Calculated band gap and minimum optical phonon frequency for crystals of space group I-4

The table lists band gap and minimum optical phonon frequency for 17 crystals of space group I-4. All values were calculated with r2SCAN in the unnamed code.

| crystal | band gap (eV) | min. optical phonon at Γ (cm⁻¹) |
|---|---|---|
| Hg2GeSnAs4 | 0.0 | 22.4 |
| In2AgAuS4 | 0.2 | −27.4 |
| In2CuAgS4 | 0.4 | 47.6 |
| GeSn5N8 | 0.7 | 84.4 |
| MgAg2GeSe4 | 1.0 | 20.8 |
| CdCuAgSiS4 | 1.3 | 45.7 |
| ZnCdSi2As4 | 1.3 | 63.4 |
| NaCdAgSiS4 | 1.9 | 42.3 |
| Si4SnC5 | 2.0 | 232.9 |
| Zn4SiSnO8 | 2.4 | 81.2 |
| LiAl2AgTe4 | 2.4 | 41.2 |
| Na2CuPS4 | 2.5 | 54.1 |
| LiGaSnS4 | 2.8 | 102.1 |
| SiGe5N8 | 2.8 | 162.8 |
| Ba2SiGeN4 | 2.8 | 109.6 |
| Na2GaInS4 | 2.8 | 89.8 |
| HfTiGe2O8 | 3.0 | 150.7 |

Where the minimum optical phonon frequency is higher, the band gap is mostly larger too. One exception is GeSn5N8. Its minimum optical phonon frequency is higher than that of LiAl2AgTe4, 84.4 cm⁻¹ against 41.2 cm⁻¹. Yet its band gap is smaller, 0.7 eV against 2.4 eV. No crystal in the table exceeds Si4SnC5 in minimum optical phonon frequency, at 232.9 cm⁻¹. None falls below In2AgAuS4, at −27.4 cm⁻¹. Averaged over the 6 crystals that contain silver, the minimum optical phonon frequency is 28.4 cm⁻¹. Over all other crystals it is 104.9 cm⁻¹. A minus sign on a frequency means the frequency is imaginary. The structure is then unstable in this form. A calculation like this says nothing about synthesis. Some of these crystals exist only on paper.